### Volume per atom, density of states near the Fermi level and density of crystals that contain platinum

The table below lists the volume per atom, density of states near the Fermi level and density of 7 crystals that contain platinum, all calculated with PBEsol in VASP.

| crystal | volume per atom (Å³) | DOS within 0.2 eV of the Fermi level (states/eV per atom) | density (g/cm³) |
|---|---|---|---|
| PdPtSiSn (Pmc2_1) | 17.15 | 0.24 | 10.85 |
| Zn4AuPd2Pt (Pmmm) | 14.17 | 0.26 | 12.69 |
| Co2PtIrSi4 (Pm) | 12.98 | 0.29 | 9.87 |
| MnPt2Sn (Heusler) | 16.07 | 0.52 | 14.56 |
| VNiPt (Pmmm) | 12.67 | 0.80 | 13.32 |
| TiCu2Pt (F-43m) | 13.49 | 0.83 | 11.39 |
| Co2Ni5Pt (Cmmm) | 11.06 | 1.45 | 11.38 |

No other crystal in the table reaches the density of MnPt2Sn, 14.56 g/cm³, and none falls below that of Co2PtIrSi4, 9.87 g/cm³. As far as this table goes, density of states near the Fermi level and density appear unrelated.